Arsenic-doped crystals: maximum atomic spin moment, distance to the site's neighbours and gap between filled and empty levels

The table below lists the maximum atomic spin moment, distance to the site's neighbours and gap between filled and empty levels of 6 arsenic-doped crystals, as calculated with r2SCAN+D4 in the unnamed code.

```
crystal     crystal structure                      defect  max. spin moment of an atom (μB)  mean distance to neighbours (Å)  gap between filled and empty levels (eV)
Sr5TeSe4                 I4/m  As-doped, cell of 40 atoms                             0.597                           3.1918                                     0.469
BaAl2Se2S2               Cccm  As-doped, cell of 28 atoms                             0.393                           2.4426                                     0.616
BiSeO                  I4/mmm  As-doped, cell of 30 atoms                             0.186                           2.3146                                     0.000
Ga2TeSe2               I4_1md  As-doped, cell of 30 atoms                             0.445                           2.4409                                     0.649
Ga2S3                      Cc  As-doped, cell of 40 atoms                             0.387                           2.4173                                     0.425
Mg2SiO4                spinel  As-doped, cell of 28 atoms                             0.340                           2.1438                                     0.000
```

In most cases, the crystals whose maximum atomic spin moment is larger are also those whose gap between filled and empty levels is larger. The tendency does not hold in every case. Compare As-doped Sr5TeSe4 and As-doped BaAl2Se2S2: the former has the larger maximum atomic spin moment (0.597 μB against 0.393 μB), but its gap between filled and empty levels is smaller (0.469 eV against 0.616 eV).